### Calculated values: mean nearest-neighbour distance and formation energy of crystals of three elements

For 9 crystals of three elements, the mean nearest-neighbour distance and formation energy given below were calculated with PBE using Quantum ESPRESSO.

| crystal | structure | mean nearest-neighbour distance (Å) | formation energy (eV/atom) |
|---|---|---|---|
| Mn2CdSb | P-6m2 | 2.757 | 0.314 |
| AlIn3Sb4 | R3m | 2.798 | -0.120 |
| W3Si5Ge | Imm2 | 2.604 | -0.254 |
| Pb5Te2Se3 | C2/m | 3.129 | -0.498 |
| Cd4SeS3 | P-43m | 2.589 | -0.633 |
| Zn2P2O7 | C2/m | 1.634 | -1.939 |
| TiWO4 | Cmmm | 1.991 | -2.397 |
| ScGaO3 | Cm | 1.962 | -2.597 |
| YScO3 | P3m1 | 2.167 | -3.435 |

The formation energy ranges from -3.435 eV/atom for YScO3 to 0.314 eV/atom for Mn2CdSb. The formation energy and the mean nearest-neighbour distance tend to rise together in this table. Zn2P2O7 has a higher formation energy than YScO3 (-1.939 eV/atom against -3.435 eV/atom), yet its mean nearest-neighbour distance is smaller, at 1.634 Å against 2.167 Å. The mean formation energy is -2.592 eV/atom for the 4 crystals that contain oxygen and -0.238 eV/atom for all other crystals in the table.